Calculations with PBEsol in VASP 6.6.1 yield the mean nearest-neighbour distance, ionisation energy and band gap of the 10 films with (11-20) faces in the table.

| crystal | crystal structure | film | mean nearest-neighbour distance (Å) | ionisation energy (eV) | band gap (eV) |
|---|---|---|---|---|---|
| MgCdTe2(11-20) | P3m1 | 9.1 Å | 2.7513 | 5.67 | 2.06 |
| ZnCd4Te5(11-20) | R3m | 6.8 Å | 2.7192 | 5.26 | 1.55 |
| NaInSe2(11-20) | R-3m | 4.0 Å | 2.6703 | 5.64 | 2.25 |
| ZnHgTeSe(11-20) | P3m1 | 10.8 Å | 2.5115 | 5.31 | 0.82 |
| Ga2AsP(11-20) | P3m1 | 7.8 Å | 2.3483 | 5.36 | 1.48 |
| ScAlTeC(11-20) | R3m | 11.4 Å | 2.1254 | 4.39 | 0.55 |
| NaTaN2(11-20) | R-3m | 9.3 Å | 2.0860 | 3.82 | 1.46 |
| LaCuO2(11-20) | R-3m | 5.7 Å | 1.9107 | 3.31 | 1.74 |
| YAlN2(11-20) | P3m1 | 3.5 Å | 1.8903 | 3.77 | 1.82 |
| MgSiN2(11-20) | P3m1 | 6.2 Å | 1.7642 | 4.97 | 1.86 |

On the whole, the mean nearest-neighbour distance rises with the ionisation energy, though not in every case. The tendency does not hold for Ga2AsP(11-20) and ZnCd4Te5(11-20): the ionisation energy of Ga2AsP(11-20) is higher (5.36 eV against 5.26 eV), but its mean nearest-neighbour distance, 2.3483 Å, is smaller than that of ZnCd4Te5(11-20), 2.7192 Å.